For a first look at crystals of space group R3m, the table shows the basal-plane phonon-limited electron mobility at 300 K, basal-plane phonon-limited hole mobility at 300 K, effective electron mass and Debye temperature of 13 of them, as calculated with PBEsol in Quantum ESPRESSO 7.5. For the mobility, the bands were fitted to HSE06 in VASP, and the electron–phonon couplings come from a GGA in Quantum ESPRESSO.

| crystal | basal-plane phonon-limited electron mobility at 300 K (cm²/(V s)) | basal-plane phonon-limited hole mobility at 300 K (cm²/(V s)) | electron mass (mₑ) | elastic Debye temperature (K) |
|---|---|---|---|---|
| GaInP2 | 2395 | 283.43 | 0.080 | 347.9 |
| GaAlN2 | 1286 | 82.66 | 0.223 | 722.7 |
| B2SbAs | 685 | 4080.57 | 0.302 | 548.3 |
| ZnCdSeS | 546 | 68.06 | 0.099 | 241.9 |
| GaBP2 | 451 | 723.95 | 0.313 | 607.1 |
| BeCdSeS | 351 | 75.11 | 0.178 | 293.9 |
| ScAlIn2N4 | 337 | 42.82 | 0.378 | 624.7 |
| MgCdSeS | 289 | 22.24 | 0.155 | 228.4 |
| GaAlP2 | 282 | 159.67 | 0.253 | 471.9 |
| AlInP2 | 279 | 221.86 | 0.320 | 374.7 |
| MgCdS2 | 274 | 26.75 | 0.184 | 261.1 |
| Sc2AlInN4 | 254 | 68.72 | 0.428 | 738.4 |
| ScAl2GaN4 | 177 | 36.10 | 0.529 | 888.2 |

There is a tendency here: a larger effective electron mass usually goes along with a higher Debye temperature. The trend is not followed by AlInP2 and GaAlN2. The effective electron mass of AlInP2 is larger (0.320 mₑ, against 0.223 mₑ for GaAlN2), while the Debye temperature of AlInP2, at 374.7 K, is lower than the 722.7 K of GaAlN2. A further exception shows up when we compare MgCdSeS with GaInP2. Even though MgCdSeS has the larger effective electron mass of the two (0.155 mₑ versus 0.080 mₑ), the Debye temperature of MgCdSeS is lower, with 228.4 K while GaInP2 reaches 347.9 K. The Debye temperature runs from 228.4 K for MgCdSeS up to 888.2 K for ScAl2GaN4.